This table gives calculated mean nearest-neighbour distance, band gap, surface energy and ionisation energy for 8 films that contain indium. The calculations used PBEsol and were run in Quantum ESPRESSO 7.5.

| crystal | crystal structure | film | mean nearest-neighbour distance (Å) | band gap (eV) | surface energy (J/m²) | ionisation energy (eV) |
|---|---|---|---|---|---|---|
| AlIn2Sb3(11-20) | P3m1 | 9.1 Å | 2.732 | 0.737 | 0.5 | 4.70 |
| Al3In2As5(100) | I-4m2 | 4.1 Å | 2.450 | 1.559 | 0.6 | 5.31 |
| Al3Ga2InN6(010) | Cm | 9.6 Å | 1.879 | 2.096 | 2.1 | 6.09 |
| ScInO3(11-20) | P3m1 | 11.8 Å | 2.070 | 2.159 | 1.3 | 5.23 |
| GaInAsN(11-20) | P3m1 | 7.5 Å | 2.073 | 0.571 | 0.5 | 5.09 |
| GaIn4AsP4(010) | Cm | 8.2 Å | 2.464 | 1.180 | 0.7 | 5.19 |
| InAuTe2(11-20) | R3m | 6.8 Å | 2.711 | 0.235 | 0.3 | 4.75 |
| In2O3(110) | C2/m | 12.7 Å | 2.050 | 0.956 | 1.3 | 6.02 |

In most cases, a crystal with a higher surface energy than another also has the larger band gap of the two. Compared with Al3In2As5(100), In2O3(110) has a higher surface energy (1.3 J/m² versus 0.6 J/m²) but a smaller band gap (0.956 eV versus 1.559 eV), contrary to the general pattern. Of the crystals listed, ScInO3(11-20) has the largest band gap, at 2.159 eV, and InAuTe2(11-20) has the smallest, at 0.235 eV.